The table lists the minimum direct gap, ionisation energy and electron affinity of 17 films with (11-20) faces, calculated with HSEsol in VASP 6.6.1. All calculations use structures relaxed earlier with PBEsol.

| crystal | crystal structure | film | minimum direct gap (eV) | ionisation energy (eV) | electron affinity (eV) |
|---|---|---|---|---|---|
| Zn2SeS(11-20) | R3m | 5.8 Å | 3.3 | 6.510 | 3.474 |
| Cd3TeSe2(11-20) | P3m1 | 4.4 Å | 2.7 | 6.173 | 3.445 |
| Ga2AsP(11-20) | R3m | 3.9 Å | 2.6 | 5.865 | 3.511 |
| YCuSO(11-20) | R3m | 11.4 Å | 2.6 | 4.729 | 2.144 |
| Zn3CdO4(11-20) | P3m1 | 6.6 Å | 2.6 | 7.088 | 4.519 |
| CdPbTeSe(11-20) | R3m | 6.4 Å | 2.4 | 5.403 | 3.176 |
| Si3Sn(11-20) | R3m | 6.1 Å, H-capped | 2.0 | 5.245 | 3.200 |
| Hg2TeSe(11-20) | R3m | 4.5 Å | 1.9 | 5.660 | 3.763 |
| Ga3SbAsP(11-20) | P3m1 | 8.1 Å | 1.9 | 5.337 | 3.909 |
| WO3(11-20) | P6/mmm | 8.6 Å | 1.8 | 7.888 | 6.221 |
| Si5Sn(11-20) | P3m1 | 7.9 Å, H-capped | 1.7 | 5.125 | 3.380 |
| Ga3SbAs2(11-20) | P3m1 | 8.3 Å | 1.7 | 5.258 | 3.863 |
| CdHgTeSe(11-20) | R3m | 8.9 Å | 1.7 | 5.789 | 4.107 |
| SiGeSn2(11-20) | R3m | 8.6 Å, H-capped | 1.6 | 4.918 | 3.411 |
| Sn2TeSe(11-20) | R-3m | 4.3 Å | 1.6 | 5.143 | 3.556 |
| Mg3P2(11-20) | P-3m1 | 12.4 Å | 1.6 | 4.708 | 3.122 |
| BaAgBi(11-20) | P6_3/mmc | 9.8 Å | 0.8 | 3.839 | 3.047 |

- Electron affinity ranges from 2.144 eV for YCuSO(11-20) to 6.221 eV for WO3(11-20).
- The tendency is clear but not strict: a larger electron affinity usually means a higher ionisation energy.
- The tendency fails for Ga3SbAsP(11-20) and Zn2SeS(11-20). Although Ga3SbAsP(11-20) has the larger electron affinity (3.909 eV against 3.474 eV), its ionisation energy is lower (5.337 eV against 6.510 eV).
- The trend fails for Ga3SbAs2(11-20) and Cd3TeSe2(11-20) as well: although Ga3SbAs2(11-20) has the larger electron affinity of the two (3.863 eV, compared with 3.445 eV for Cd3TeSe2(11-20)), its ionisation energy of 5.258 eV is lower than the 6.173 eV of Cd3TeSe2(11-20).
- The mean electron affinity is 4.295 eV among the 3 crystals that contain oxygen and 3.497 eV among the rest.